**Band gap and electron affinity of films with (110) faces**

This table covers 6 films with (110) faces. For each, the band gap and electron affinity were computed with PBE+D3(BJ). VASP was used. The crystal structures were relaxed beforehand with r2SCAN. This is a different method.

| crystal | crystal structure | film | band gap (eV) | electron affinity (eV) |
|---|---|---|---|---|
| AlP(110) | zinc blende | 17.4 Å | 1.199 | 4.48 |
| CuPN2(110) | I-42d | 4.6 Å | 1.419 | 4.07 |
| NaLiSiH6(110) | F-43m | 5.0 Å | 2.262 | 2.69 |
| Li2SiO3(110) | Cmc2_1 | 9.2 Å | 4.370 | 2.41 |
| Sr2SeS(110) | P4/mmm | 12.4 Å | 2.411 | 2.14 |
| H4BrN(110) | P-43m | 8.4 Å | 3.670 | 1.83 |

A tendency is seen between band gap and electron affinity. Where the band gap is larger, the electron affinity is mostly smaller. Li2SiO3(110) is an exception. Its band gap is larger than that of Sr2SeS(110) (4.370 eV against 2.411 eV). Yet its electron affinity, 2.41 eV, is larger than that of Sr2SeS(110), 2.14 eV.